Results for surface energy, mean nearest-neighbour distance and work function of films with (001) faces that contain tin

For 10 films with (001) faces that contain tin, the surface energy, mean nearest-neighbour distance and work function were calculated with PBE in GPAW 26.7.0, and the results are collected in the following table.

```
crystal,crystal structure,film,surface energy (J/m²),mean nearest-neighbour distance (Å),work function (eV)
Si2SnO6(001),C2/c,7.7 Å,1.754,1.681,7.4
NiCu2Sn(001),Cmcm,6.5 Å,1.008,2.612,4.5
CuAuSn2(001),Pnnm,8.8 Å,0.679,2.712,4.4
Ni3Sn4(001),C2/m,15.3 Å,0.859,2.580,4.3
Ti3Sn(001),Cmcm,9.5 Å,1.551,2.792,4.2
Ga2Ni3Sn2(001),C2/m,9.8 Å,0.784,2.458,4.2
Ge3Sn4(001),C2/m,18.5 Å,0.292,2.868,4.2
Sn(001),I4/mmm,10.5 Å,0.404,3.255,4.0
AuSn4(001),Ccce,6.6 Å,0.401,2.741,4.0
BaSn(001),Cmcm,9.5 Å,0.510,3.305,3.0
```

The mean nearest-neighbour distance tends to be smaller where the work function is larger. Comparison of CuAuSn2(001) with Ga2Ni3Sn2(001) shows a departure from this pattern. The work function of CuAuSn2(001) is larger (4.4 eV compared with 4.2 eV), whereas its mean nearest-neighbour distance is larger (2.712 Å compared with 2.458 Å). Among the crystals listed, BaSn(001) has the largest mean nearest-neighbour distance, at 3.305 Å, whereas the smallest mean nearest-neighbour distance, 1.681 Å, belongs to Si2SnO6(001).